### Calculated band gaps for crystals that contain indium

Take 9 crystals that contain indium. Their band gaps were worked out with PBE in GPAW, and that is what the table shows. Before any of this, the structures had been relaxed with a different method, PBEsol. The mean atomic mass is just the formula worked out, not something the calculations produce.

| crystal | band gap (eV) | mean atomic mass (u) |
|---|---|---|
| In6Br3N (Fm-3m) | 0.00 | 94.3 |
| Sc2GaInO6 (R3) | 3.33 | 37.0 |
| Mn2InSb (P-6m2) | 0.00 | 86.6 |
| MgIn2As (Cm) | 0.00 | 82.2 |
| HfIn2SiO7 (Cm) | 2.76 | 49.8 |
| Zn2AlGa2InO8 (Pm) | 1.55 | 38.6 |
| ScAlIn2N4 (Cmmm) | 1.11 | 44.7 |
| AgInTe2 (R3m) | 0.00 | 119.5 |
| Al2GaInSb4 (Pm) | 0.28 | 90.7 |

Looking across the table, a higher mean atomic mass tends to come with a smaller band gap. Compare Al2GaInSb4 with MgIn2As. The mean atomic mass is higher for Al2GaInSb4 (90.7 u against 82.2 u), but the band gap of Al2GaInSb4 is larger (0.28 eV against 0.00 eV). The 3 crystals that contain oxygen have a mean band gap of 2.55 eV, while the others average 0.23 eV.